## Crystals of space group Amm2 compared by mean nearest-neighbour distance and lattice parameter c

LAMMPS calculations with Stillinger-Weber gave the mean nearest-neighbour distance and lattice parameter c of the 10 crystals of space group Amm2 in the table.

| crystal | mean nearest-neighbour distance (Å) | c (Å) |
|---|---|---|
| Zn4SeS3 | 2.37 | 11.0277 |
| Zn4TeSe2S | 2.44 | 11.4764 |
| ZnCd3S4 | 2.44 | 11.4388 |
| ZnCdHg2S4 | 2.44 | 11.5416 |
| Zn7HgTe2Se6 | 2.49 | 11.7225 |
| ZnCd3Se3S | 2.52 | 11.7775 |
| Cd4TeSeS2 | 2.58 | 12.1222 |
| ZnCd3Te3S | 2.63 | 12.4661 |
| Cd4Te2SeS | 2.64 | 12.5459 |
| Zn3CdTe4 | 2.66 | 12.3797 |

The mean nearest-neighbour distance is largest for Zn3CdTe4 (2.66 Å) and smallest for Zn4SeS3 (2.37 Å). On the whole, the mean nearest-neighbour distance is larger for crystals whose lattice parameter c is larger. The tendency fails for ZnCd3Te3S compared with Zn3CdTe4. Its lattice parameter c is larger (12.4661 Å against 12.3797 Å), but its mean nearest-neighbour distance is smaller (2.63 Å against 2.66 Å).